Longitudinal speed of sound and estimated Vickers hardness of selected crystals of four elements

Below are 7 crystals of four elements with their longitudinal speed of sound and estimated Vickers hardness. The values come from r2SCAN+D3(BJ) calculations in GPAW.

<table>
<tr><th>crystal</th><th>longitudinal speed of sound (km/s)</th><th>estimated Vickers hardness (GPa)</th></tr>
<tr><td>AlGaInAs3 (P3m1)</td><td>4.9</td><td>5.7</td></tr>
<tr><td>GaIn3Sb2P2 (Amm2)</td><td>4.3</td><td>4.4</td></tr>
<tr><td>AlGaInP3 (P3m1)</td><td>6.1</td><td>6.9</td></tr>
<tr><td>AlGaInSb3 (P3m1)</td><td>4.1</td><td>4.3</td></tr>
<tr><td>AlGaSbAs (Pmm2)</td><td>5.0</td><td>5.9</td></tr>
<tr><td>Al3BAs2P2 (P3m1)</td><td>7.1</td><td>8.1</td></tr>
<tr><td>AlGaSbP (Pmm2)</td><td>5.5</td><td>6.4</td></tr>
</table>

Al3BAs2P2 has the highest estimated Vickers hardness in the table (8.1 GPa) and AlGaInSb3 the lowest (4.3 GPa). The order by longitudinal speed of sound and the order by estimated Vickers hardness are identical.